# Calculated maximum gap near the Fermi level and outward shift of the neighbours of point defects in crystals that contain arsenic

The table below lists the maximum gap near the Fermi level and outward shift of the neighbours of 11 point defects in crystals that contain arsenic, as calculated with PBEsol in VASP.

```
crystal,crystal structure,defect,max. gap near the Fermi level (eV),mean outward shift of neighbours (Å)
Al3Sb2As,Imm2,"Sb vacancy, cell of 29 atoms",0.40,-0.351
AlInAs2,R3m,"Al vacancy (site 1 of 2), cell of 31 atoms",0.30,-0.266
Al2SbAs,C222,"Al vacancy (site 1 of 2), cell of 23 atoms",0.73,-0.252
Ga3AsP2,Cm,"Ga vacancy (site 4 of 6), cell of 35 atoms",0.80,-0.238
Al5As2P3,R3m,"P vacancy (site 3 of 3), cell of 29 atoms",0.50,-0.205
Ga3InAs2P2,Pmm2,"P vacancy (next to 2 Ga and 2 In), +1% biaxial strain in the (001) plane, cell of 31 atoms",0.35,-0.179
Ga4In2AsP5,Pm,"Ga-on-In antisite (next to 2 As and 2 P), cell of 24 atoms",0.80,-0.120
AlInAsP,Pmm2,"P-on-As antisite, cell of 32 atoms",1.05,-0.063
AlGa2AsP2,P3m1,"Al-on-Ga antisite (next to 3 As and 1 P), cell of 24 atoms",1.22,0.003
AlGa2As2P,Imm2,"Al-on-Ga antisite, cell of 30 atoms",1.30,0.004
Ga6AsP5,P3m1,"As-on-P antisite (site 2 of 5), cell of 36 atoms",1.26,0.064
```

Taken as a whole, the data suggest that a larger maximum gap near the Fermi level is usually accompanied by a larger outward shift of the neighbours. An exception is the Al vacancy in Al2SbAs compared with the P vacancy in Ga3InAs2P2: its maximum gap near the Fermi level is larger, 0.73 eV against 0.35 eV, yet its outward shift of the neighbours, -0.252 Å, is smaller than the -0.179 Å of the P vacancy in Ga3InAs2P2.